## Calculated density, formation energy and volume per atom for crystals of space group I4/mmm

This table holds calculated density, formation energy and volume per atom for 12 crystals of space group I4/mmm. The method is PET-OMat-S, and the program is UPET.

```
crystal      density (g/cm³)  formation energy (eV/atom)  volume per atom (Å³)
TiAl2Mo                  5.3                      -0.312                 15.59
CsRb4Ca2As3              3.4                      -0.532                 38.13
ScCu2                    6.3                      -0.258                 15.15
YRu2Ge2                  8.1                      -0.636                 17.94
Al4Co                    3.8                      -0.225                 14.53
CuGe2                    6.8                       0.275                 16.88
CaNi2As2                 6.1                      -0.663                 16.67
CeIr2Si2                11.3                      -1.045                 17.05
GaRe3                   17.5                       0.277                 14.94
CrMo2                    9.3                       0.072                 14.44
LaRu2Ge2                 8.5                      -0.667                 19.08
HfV2Co2                  9.0                       0.059                 14.62
```

- Crystals with a higher formation energy mostly have a smaller volume per atom.
- CsRb4Ca2As3 and CeIr2Si2 go against this. CsRb4Ca2As3 has the higher formation energy, -0.532 eV/atom to -1.045 eV/atom, while its volume per atom of 38.13 Å³ is larger than the 17.05 Å³ of CeIr2Si2.
- The same thing happens with CuGe2 and ScCu2. The formation energy of CuGe2 is higher (0.275 eV/atom against -0.258 eV/atom), but its volume per atom, 16.88 Å³, is larger than that of ScCu2, which is 15.15 Å³.
- The volume per atom ranges from 14.44 Å³ for CrMo2 up to 38.13 Å³ for CsRb4Ca2As3.